## Maximum gap near the Fermi level and maximum atomic spin moment for a set of zirconium vacancies

Below are the maximum gap near the Fermi level and maximum atomic spin moment of 6 zirconium vacancies. All values come from r2SCAN calculations run in the unnamed code. Before these calculations, all structures were relaxed with PBEsol.

```
crystal    crystal structure                                      defect  max. gap near the Fermi level (eV)  max. spin moment of an atom (μB)
ZrHfSi2O8              I-4m2                Zr vacancy, cell of 47 atoms                                4.88                              0.28
Zr3HfS8                   P1  Zr vacancy (site 1 of 3), cell of 23 atoms                                0.73                              0.44
ZrTiO4                  P2/c                Zr vacancy, cell of 35 atoms                                1.76                              0.58
ZrHfO4               P-42_1m                Zr vacancy, cell of 23 atoms                                3.37                              0.63
Zr2HfTiO8              I-42m                Zr vacancy, cell of 23 atoms                                2.56                              0.67
ZrO2                  Pca2_1                Zr vacancy, cell of 23 atoms                                3.02                              0.85
```

The largest maximum gap near the Fermi level in the table belongs to the Zr vacancy in ZrHfSi2O8 (4.88 eV), and the smallest to the Zr vacancy in Zr3HfS8 (0.73 eV). Comparing the maximum atomic spin moment with the maximum gap near the Fermi level across the table shows no clear pattern.